**Results for films that contain silicon: surface energy and mean nearest-neighbour distance**

For 8 films that contain silicon we calculated the surface energy and mean nearest-neighbour distance with WC in SIESTA, and the results are in the table below.

```
crystal         crystal structure    film  surface energy (J/m²)  mean nearest-neighbour distance (Å)
SrSi2(001)                 P4_332   8.1 Å                   0.99                               2.6408
TiSi(100)                    Cmmm   9.1 Å                   1.85                               2.6227
W3Mo2Si10(001)               Fmmm  11.3 Å                   2.46                               2.5463
NiPtSi2(010)               Pmn2_1  10.8 Å                   2.11                               2.3411
Co2SiGe(001)                 P2_1   9.0 Å                   2.24                               2.2826
Si7C(11-20)                  P3m1   5.4 Å                   1.00                               2.1793
Si2GeC(11-20)                P3m1   8.5 Å                   0.44                               2.0196
Si3C(11-20)                   R3m   6.6 Å                   1.18                               2.0009
```

In this table the mean nearest-neighbour distance and the surface energy do not seem to be related in any clear way. SrSi2(001) comes out with the largest mean nearest-neighbour distance, at 2.6408 Å, while Si3C(11-20) has the smallest mean nearest-neighbour distance, at 2.0009 Å.